### Table of change in volume per atom and distance to the site's neighbours, point defects in crystals that contain indium

This table holds calculated change in volume per atom and distance to the site's neighbours for 11 point defects in crystals that contain indium. The method was PBE, and the program was VASP.

```
crystal     crystal structure                                          defect  change in volume (%)  mean distance to neighbours (Å)
GaInAsP                   R3m                                          25% Zn                  -3.4                           2.4291
In3SbAs2                   Cm                                        8.33% Cd                  -0.5                           2.7235
In7Sb5As2                 R3m                                        4.76% Pb                   0.9                           2.9269
In2Pd2Bi                 P3m1                                          25% Pb                   3.0                           2.9253
AlGaInBP4                  Pm                      Cd-doped, cell of 32 atoms                  -0.8                           2.4680
AlGa3InSb5                R3m                      Si-doped, cell of 30 atoms                  -2.1                           2.5405
InAgO2                   R-3m                                          25% Mg                  -4.5                           2.1465
LiInO2               I4_1/amd                      Zn-doped, cell of 32 atoms                  -1.8                           2.1111
InAs                    I-4m2  12.5% S, −1% biaxial strain in the (001) plane                   0.6                           2.7039
In2FeS4                spinel                      Ag-doped, cell of 28 atoms                   2.0                           2.5171
InCuTe2                 I-42d                      Sn-doped, cell of 32 atoms                   0.7                           2.9667
```

A larger distance to the site's neighbours usually goes with a larger change in volume per atom in this table. The trend fails for In3SbAs2 with 8.33% Cd against Ag-doped In2FeS4. Distance to the site's neighbours: 2.7235 Å and 2.5171 Å. Change in volume per atom: -0.5 % and 2.0 %. The change in volume per atom of In3SbAs2 with 8.33% Cd is smaller despite the larger distance to the site's neighbours. Likewise, GaInAsP with 25% Zn does not follow the tendency when set against Zn-doped LiInO2. Its distance to the site's neighbours is 2.4291 Å, while Zn-doped LiInO2 has 2.1111 Å. So GaInAsP with 25% Zn has the larger distance to the site's neighbours. Its change in volume per atom of -3.4 % is still smaller than the -1.8 % of Zn-doped LiInO2.